# Calculated distance to the site's neighbours and maximum gap near the Fermi level of sulfur-doped crystals

For 8 sulfur-doped crystals, we calculated the distance to the site's neighbours and maximum gap near the Fermi level with HSE06 as implemented in the unnamed plane-wave code.

\begin{tabular}{lrrrr}
\hline
crystal & crystal structure & defect & mean distance to neighbours (Å) & max. gap near the Fermi level (eV) \\
\hline
Sr3SiO & Pnma & S-doped, cell of 40 atoms & 2.8022 & 1.02 \\
Ba3SrTa2O9 & P6\_3/m & S-doped, cell of 30 atoms & 2.6641 & 4.29 \\
Ba2LaTaO6 & R-3 & S-doped, cell of 30 atoms & 2.5563 & 4.00 \\
Ba2In2O5 & Ima2 & S-doped, cell of 36 atoms & 2.4284 & 2.12 \\
SrZrO3 & Pnma & S-doped, cell of 40 atoms & 2.4202 & 4.60 \\
Ga4GeO8 & C2/m & S-doped, cell of 39 atoms & 2.2824 & 3.78 \\
Sr2NbAlO6 & Fm-3m & S-doped, cell of 40 atoms & 2.2662 & 4.00 \\
AuO & P2\_1/c & S-doped, cell of 32 atoms & 2.2514 & 0.98 \\
\hline
\end{tabular}

We find no clear link between the maximum gap near the Fermi level and the distance to the site's neighbours in this set. The largest distance to the site's neighbours in the table belongs to S-doped Sr3SiO, at 2.8022 Å, and the smallest distance to the site's neighbours to S-doped AuO, at 2.2514 Å.